The table collects calculated elastic constant C13 and elastic constant C12 for 16 crystals that contain gold. The method was PBEsol, and the unnamed program.

\begin{tabular}{lrrr}
\hline
crystal & structure & C13 (GPa) & C12 (GPa) \\
\hline
KNa2AuO2 & I4mm & 34.98 & 16.50 \\
Ca2AuBrO2 & R-3m & 37.32 & 50.74 \\
LaAuPb & P6\_3mc & 42.26 & 72.05 \\
InAuTe2 & I-42d & 44.16 & 43.98 \\
ZnAu2GeTe4 & I-4 & 47.02 & 47.84 \\
Au2HgSiTe4 & I-42m & 49.62 & 47.41 \\
AuPdSn4 & P4/mmm & 73.94 & 86.52 \\
CuAuGe2 & P-3m1 & 74.75 & 100.17 \\
LaCuAuGe2 & I-4m2 & 82.74 & 54.09 \\
AgAuSn & I4/mmm & 84.79 & 94.10 \\
ThAl2Au2 & P4/nmm & 109.31 & 71.34 \\
InCuAu2 & P3m1 & 115.79 & 108.76 \\
AlInAu2O4 & R-3m & 119.80 & 96.16 \\
AlAu2 & I4/mmm & 142.49 & 144.05 \\
Cu2AgAu & I4/mmm & 148.64 & 114.31 \\
Fe6AuPt & P4/mmm & 173.42 & 164.98 \\
\hline
\end{tabular}

- There is a tendency for elastic constant C12 and elastic constant C13 to go together: a higher elastic constant C12 generally comes with a higher elastic constant C13.
- Not every pair fits, however. For LaAuPb and Au2HgSiTe4 the elastic constant C12 is 72.05 GPa and 47.41 GPa, and the elastic constant C13 is 42.26 GPa and 49.62 GPa, so the higher elastic constant C12 here goes with the lower elastic constant C13.
- The comparison of CuAuGe2 with ThAl2Au2 provides a further case. For CuAuGe2 the elastic constant C12 is 100.17 GPa, which is higher than the 71.34 GPa found for ThAl2Au2, and yet the elastic constant C13 of CuAuGe2, at 74.75 GPa, is lower than that of ThAl2Au2, at 109.31 GPa.
- Compare LaAuPb and ThAl2Au2. Their elastic constant C12 is almost equal, at 72.05 GPa and 71.34 GPa, whereas the elastic constant C13 is 42.26 GPa for the one and 109.31 GPa for the other.